Here 9 arsenic-doped crystals appear with their change in volume per atom, substitution energy and density of states near the Fermi level, each computed with HSE06 using the unnamed plane-wave code.

```
crystal,crystal structure,defect,change in volume (%),substitution energy (eV),DOS within 0.4 eV of the Fermi level (states/eV per atom)
CoSi2,fluorite,"As-doped, cell of 24 atoms",4.15,2.1,0.157
CdO,rock salt,"As-doped, cell of 32 atoms",4.57,4.9,0.216
Ba5Ga5Sn,P-6m2,"As-doped, cell of 44 atoms",-1.15,-0.9,0.241
ScPd6Sb,P4/mmm,"As-doped, cell of 32 atoms",-0.81,1.1,0.310
IrO2,P4_2/mnm,"As-doped, cell of 24 atoms",5.69,3.8,0.317
In,I4/mmm,"As-doped, cell of 32 atoms",-0.85,0.4,0.381
Zr3Ti3SiGe2,P-62m,"As-doped, cell of 54 atoms",-0.16,-1.1,0.441
Y5Si3,P6_3/mcm,"As-doped, cell of 32 atoms",-0.30,-1.3,0.447
Ti2CuSb3,P-4m2,"As-doped, cell of 24 atoms",-1.45,-0.3,0.457
```

As-doped CdO has the highest substitution energy in the table, 4.9 eV, and As-doped Y5Si3 the lowest, -1.3 eV. The density of states near the Fermi level and the substitution energy largely move in opposite directions. Compare As-doped IrO2 with As-doped Ba5Ga5Sn: As-doped IrO2 has the higher density of states near the Fermi level (0.317 states/eV per atom versus 0.241 states/eV per atom) but the higher substitution energy (3.8 eV versus -0.9 eV). As-doped Ti2CuSb3 and As-doped Zr3Ti3SiGe2 form one more exception. As-doped Ti2CuSb3 has the higher density of states near the Fermi level, 0.457 states/eV per atom against 0.441 states/eV per atom, but the substitution energy of As-doped Ti2CuSb3, at -0.3 eV, is higher than the -1.1 eV we find for As-doped Zr3Ti3SiGe2.

Each defect is neutral, and its energy counts the exchanged atoms against the pure elements.